For 6 point defects in crystals that contain oxygen, the table reports the gap between filled and empty levels, maximum atomic spin moment and defect formation energy, computed at the r2SCAN level in VASP.

| crystal | crystal structure | defect | gap between filled and empty levels (eV) | max. spin moment of an atom (μB) | defect formation energy (eV) |
|---|---|---|---|---|---|
| HfSn3O8 | C222 | Sn vacancy (site 1 of 2), cell of 35 atoms | 0.3 | 0.7 | 12.95 |
| SrSc2O4 | Cmcm | Sc vacancy, cell of 41 atoms | 0.0 | 0.7 | 13.36 |
| LaNbO4 | I4_1/a | Nb interstitial, cell of 25 atoms | 0.6 | 0.4 | 3.02 |
| KClO3 | R3m | Cl vacancy, cell of 44 atoms | 1.8 | 0.4 | 1.57 |
| CaSO4 | Cmcm | Ca vacancy, cell of 47 atoms | 0.0 | 0.2 | 12.19 |
| Na3InP2O8 | C2/m | Na vacancy (6-fold site), cell of 41 atoms | 0.0 | 0.1 | 5.25 |

As a tendency, the defect formation energy is lower for crystals whose gap between filled and empty levels is larger. One case that departs from this is the Sn vacancy in HfSn3O8, whose gap between filled and empty levels of 0.3 eV exceeds the 0.0 eV of the Na vacancy in Na3InP2O8, while its defect formation energy of 12.95 eV is higher than the 5.25 eV of the Na vacancy in Na3InP2O8.